The band gap, electron affinity and ionisation energy in this table belong to 10 films with (110) faces that contain sulfur and result from calculations with HSE06 in VASP. Before these calculations, another method, PBEsol, relaxed the structures.

```
crystal	crystal structure	film	band gap (eV)	electron affinity (eV)	ionisation energy (eV)
Hg2SeS(110)	–	9 Å, S at the surface	1.311	4.7	6.0
HgS(110)	zinc blende	10.4 Å	1.370	4.7	6.0
GeS2(110)	I-42d	5.9 Å	3.058	4.3	7.4
CuInS2(110)	I-42d	7.8 Å	1.763	4.0	5.8
CdS(110)	zinc blende	6.2 Å	2.807	3.7	6.5
CuBS2(110)	I-42d	7.0 Å	2.563	3.6	6.2
SnS(110)	rock salt	12.2 Å	1.053	3.6	4.7
Mg5Zn5Te6S4(110)	–	11 Å, S at the surface	2.410	3.5	5.9
Zn2SeS(110)	–	8 Å, S at the surface	3.074	3.4	6.5
BaS(110)	rock salt	6.7 Å	2.019	2.0	4.0
```

The band gap ranges from 1.053 eV for SnS(110) up to 3.074 eV for Zn2SeS(110). You can see a tendency for the ionisation energy to be higher where the band gap is larger. The tendency breaks for BaS(110) and Hg2SeS(110). With 2.019 eV against 1.311 eV, the band gap of BaS(110) is larger, yet its ionisation energy (4.0 eV) is lower than that of Hg2SeS(110) (6.0 eV).